Listed below are 12 crystals that contain rubidium. For each, the density, minimum optical phonon frequency, transverse speed of sound and formation energy were obtained by calculation with PBE in GPAW 26.7.0.

```json
[
  {"crystal": "RbKH2", "structure": "R-3m", "density (g/cm³)": 2.097, "min. optical phonon at Γ (cm⁻¹)": 64.90, "transverse speed of sound (km/s)": 2.135, "formation energy (eV/atom)": -0.18},
  {"crystal": "Rb2Na2PBr", "structure": "P4mm", "density (g/cm³)": 2.664, "min. optical phonon at Γ (cm⁻¹)": 42.80, "transverse speed of sound (km/s)": 1.634, "formation energy (eV/atom)": -0.76},
  {"crystal": "CsRb3H2Br2", "structure": "I4/mmm", "density (g/cm³)": 2.885, "min. optical phonon at Γ (cm⁻¹)": -56.74, "transverse speed of sound (km/s)": 1.497, "formation energy (eV/atom)": -0.96},
  {"crystal": "Rb2K2Se3S3", "structure": "Cm", "density (g/cm³)": 2.995, "min. optical phonon at Γ (cm⁻¹)": 33.86, "transverse speed of sound (km/s)": 1.578, "formation energy (eV/atom)": -0.79},
  {"crystal": "CsRbH2", "structure": "R-3m", "density (g/cm³)": 3.010, "min. optical phonon at Γ (cm⁻¹)": 41.47, "transverse speed of sound (km/s)": 1.585, "formation energy (eV/atom)": -0.16},
  {"crystal": "CsRb3I2Br2", "structure": "I4/mmm", "density (g/cm³)": 3.300, "min. optical phonon at Γ (cm⁻¹)": 26.16, "transverse speed of sound (km/s)": 1.246, "formation energy (eV/atom)": -1.73},
  {"crystal": "Rb3I2Br", "structure": "P-3m1", "density (g/cm³)": 3.315, "min. optical phonon at Γ (cm⁻¹)": 35.32, "transverse speed of sound (km/s)": 1.260, "formation energy (eV/atom)": -1.70},
  {"crystal": "RbSnBr3", "structure": "cubic perovskite", "density (g/cm³)": 3.627, "min. optical phonon at Γ (cm⁻¹)": -29.13, "transverse speed of sound (km/s)": 1.487, "formation energy (eV/atom)": -1.28},
  {"crystal": "Rb2SnF6", "structure": "P-3m1", "density (g/cm³)": 4.089, "min. optical phonon at Γ (cm⁻¹)": 31.22, "transverse speed of sound (km/s)": 1.481, "formation energy (eV/atom)": -2.75},
  {"crystal": "RbPbI3", "structure": "cubic perovskite", "density (g/cm³)": 4.295, "min. optical phonon at Γ (cm⁻¹)": -29.66, "transverse speed of sound (km/s)": 1.204, "formation energy (eV/atom)": -1.08},
  {"crystal": "RbHgBr3", "structure": "cubic perovskite", "density (g/cm³)": 4.842, "min. optical phonon at Γ (cm⁻¹)": 11.95, "transverse speed of sound (km/s)": 1.289, "formation energy (eV/atom)": -1.06},
  {"crystal": "RbKAu2", "structure": "Heusler", "density (g/cm³)": 6.190, "min. optical phonon at Γ (cm⁻¹)": 30.29, "transverse speed of sound (km/s)": 1.082, "formation energy (eV/atom)": -0.28}
]
```

- With respect to the transverse speed of sound, the extremes are RbKH2 at 2.135 km/s and RbKAu2 at 1.082 km/s.
- The density and the transverse speed of sound tend to move in opposite directions across the table.
- The tendency does not hold for Rb2SnF6 and CsRb3I2Br2. With a density of 4.089 g/cm³, Rb2SnF6 exceeds CsRb3I2Br2 (3.300 g/cm³), but the transverse speed of sound of Rb2SnF6, 1.481 km/s, is higher than that of CsRb3I2Br2, 1.246 km/s.

Imaginary phonon frequencies are listed as negative values in the table. Where such a value occurs, the structure is unstable in this form.